For 15 crystals of space group Imm2, the mean nearest-neighbour distance and formation energy given below were calculated with SevenNet-l3i5 using SevenNet.

| crystal | mean nearest-neighbour distance (Å) | formation energy (eV/atom) |
|---|---|---|
| MgZn2O3 | 1.9939 | -1.83 |
| Sc3AlInN5 | 2.1890 | -1.28 |
| GeSb2Te2Se2 | 2.7702 | -0.10 |
| Si2GeSnC2 | 2.0598 | 0.17 |
| Si2C | 1.9998 | 0.09 |
| TiTaSiC3 | 2.1117 | -0.29 |
| Sn2Pb4Sb2O13 | 2.0998 | -1.45 |
| Na2LiN3O6 | 1.5528 | -0.90 |
| BaSrHf2O6 | 2.2091 | -3.38 |
| ScAl2InO6 | 1.9442 | -2.69 |
| K4HfCS6 | 2.3861 | -0.98 |
| Zn3Ge3P4F4 | 2.1088 | -0.79 |
| SrRu2PbO6 | 2.1117 | -1.35 |
| YScGaN3 | 2.2088 | -1.16 |
| Zn2SnO3 | 2.0616 | -1.22 |

The formation energy ranges from -3.38 eV/atom for BaSrHf2O6 to 0.17 eV/atom for Si2GeSnC2. The mean nearest-neighbour distance of these crystals shows no clear dependence on their formation energy.